**Films that contain calcium and their band gap and ionisation energy**

This table holds calculated values for 13 films that contain calcium. It gives their band gap and ionisation energy. PBE0@PBE in GPAW was used. All structures had been relaxed with PBEsol first. That is a different method from the one used here.

```
crystal          crystal structure    film  band gap (eV)  ionisation energy (eV)
CaZnF4(010)                   Cmmm  10.6 Å           7.63                    10.0
CaF2(001)                     Pnma  10.4 Å           9.27                     9.9
CaSO4(110)                   F-43m   6.0 Å           7.64                     9.2
BaCaF4(11-20)                 R-3m   8.3 Å           8.20                     8.7
Ca2PbF6(10-10)               P-3m1  13.7 Å           6.79                     8.0
Ca2BrCl3(11-20)              P-6m2   7.1 Å           6.18                     7.6
Ca2ZrSnS6(010)              P2_1/c  14.0 Å           2.47                     7.0
CaH2(010)                     Pnma   3.5 Å           5.32                     6.1
SrCaO4(100)                   I422  12.1 Å           4.74                     5.4
Ca2OsH6(111)                 Fm-3m   4.1 Å           4.39                     5.0
CaPbTe2(11-20)                R-3m   6.8 Å           1.61                     4.8
CaMg2Bi2(0001)               P-3m1  22.8 Å           1.79                     4.4
Ca4SiGe(101)                P4/mmm   8.2 Å           1.92                     3.4
```

The ionisation energy and the band gap tend to rise together. A higher ionisation energy mostly goes with a larger band gap. The tendency does not hold for CaZnF4(010) and BaCaF4(11-20). The ionisation energy of CaZnF4(010) is higher (10.0 eV, against 8.7 eV for BaCaF4(11-20)). Its band gap is smaller (7.63 eV, against 8.20 eV). The band gap ranges from 1.61 eV for CaPbTe2(11-20) to 9.27 eV for CaF2(001).